### Crystals of space group P4/mmm: elastic constant C13 and minimum optical phonon frequency

The table holds the elastic constant C13 and minimum optical phonon frequency of 8 crystals of space group P4/mmm. All values are my own calculations with PET-OMAD-S, run in UPET.

```
crystal    C13 (GPa)  min. optical phonon at Γ (cm⁻¹)
TiNbCN         113.2                              211
Al2CoRu        132.6                              179
CuMo           153.0                              154
TaCo2Ir        184.3                              127
Ca2CdSnS4       26.6                               49
Tl2IBr           5.5                               15
CsHgIBr2        14.5                               10
PtPbTeSe        20.2                              −69
```

The highest minimum optical phonon frequency here belongs to TiNbCN, at 211 cm⁻¹. At the other end is PtPbTeSe, with −69 cm⁻¹. As a rule, a higher minimum optical phonon frequency goes with a higher elastic constant C13 in this table. Compare TiNbCN with TaCo2Ir: the first has the higher minimum optical phonon frequency (211 cm⁻¹ against 127 cm⁻¹) and still the lower elastic constant C13 (113.2 GPa against 184.3 GPa). Tl2IBr and PtPbTeSe likewise break the pattern. Of the two, Tl2IBr has the higher minimum optical phonon frequency, 15 cm⁻¹ against −69 cm⁻¹ for PtPbTeSe. Even so, the elastic constant C13 I obtained for Tl2IBr, 5.5 GPa, is lower than the 20.2 GPa of PtPbTeSe.

I list imaginary phonon frequencies as negative numbers in the table. Where one appears, the structure is not stable in the form given here.